Listed below are 11 films that contain silicon together with their density of states near the Fermi level and work function, each obtained from an LDA calculation in GPAW. Structural relaxation was carried out separately, with r2SCAN, before the present calculations were run.

| crystal | crystal structure | film | DOS within 0.2 eV of the Fermi level (states/eV per atom) | work function (eV) |
|---|---|---|---|---|
| TiSi(100) | Cmmm | 5.4 Å | 0.941 | 4.154 |
| NbSi2(0001) | P6_422 | 6.6 Å | 0.923 | 4.315 |
| Ti2Ag2SiGe(100) | Pmn2_1 | 3.8 Å | 0.839 | 4.431 |
| VWSi4(110) | C2/m | 5.9 Å | 0.651 | 5.076 |
| NiIrSiGe(110) | Pmm2 | 4.5 Å | 0.641 | 5.194 |
| HfSi(100) | Pnma | 13.6 Å | 0.508 | 3.141 |
| ZrTiSi2Ge2(100) | C2 | 8.7 Å | 0.492 | 4.292 |
| Pt2SiGe(100) | Pmn2_1 | 5.4 Å | 0.474 | 5.039 |
| BaPdSiGe2(100) | I4mm | 9.0 Å | 0.439 | 3.845 |
| BaSi2(10-11) | P6/mmm | 8.7 Å | 0.432 | 3.271 |
| TiCoSi4(010) | Amm2 | 6.9 Å | 0.425 | 4.752 |

The highest density of states near the Fermi level in the table belongs to TiSi(100) (0.941 states/eV per atom). The lowest density of states near the Fermi level belongs to TiCoSi4(010) (0.425 states/eV per atom). The density of states near the Fermi level and the work function do not appear to be related in any consistent way here. Although the density of states near the Fermi level of BaSi2(10-11) (0.432 states/eV per atom) is close to that of TiCoSi4(010) (0.425 states/eV per atom), their work functions differ markedly: 3.271 eV against 4.752 eV.